Listed below are 14 crystals that contain oxygen with their density, minimum direct gap and mean nearest-neighbour distance. All values were computed with PBE+D3(BJ) using SIESTA.

```
crystal,density (g/cm³),minimum direct gap (eV),mean nearest-neighbour distance (Å)
SiP2O7 (P6_3/m),2.891,5.72,1.57
CaSnO3 (R-3),5.017,3.04,2.13
Cs3CuO (P6_3/mmc),4.278,1.40,3.02
CdSnO2 (Imma),6.391,1.21,2.24
Lu2SO2 (P-3m1),8.951,3.33,2.33
KCaCO3F (P-6m2),2.612,4.60,1.78
CaZnSi2O6 (C2/c),3.844,4.43,1.75
InCuO2 (R-3m),6.170,0.56,1.94
AlGaO3 (Cm),4.729,3.13,1.84
Ba4Sb2O (I4/mmm),5.415,0.89,3.00
MgZnO2 (Pmn2_1),3.993,1.84,1.96
BaSn2PbO6 (Pmm2),7.761,1.08,2.20
AlAgO2 (P6_3/mmc),6.184,2.41,1.98
MgH2O2 (P-3m1),2.474,4.54,1.20
```

Extremes of density: maximum 8.951 g/cm³ (Lu2SO2), minimum 2.474 g/cm³ (MgH2O2). Crystals with a larger mean nearest-neighbour distance tend to have a higher density. Counter to this, Cs3CuO combines a larger mean nearest-neighbour distance than AlAgO2 (3.02 Å against 1.98 Å) with a lower density (4.278 g/cm³ against 6.184 g/cm³). Within the table, the 3 crystals that contain tin show a mean density of 6.390 g/cm³, compared with 4.686 g/cm³ for those that do not.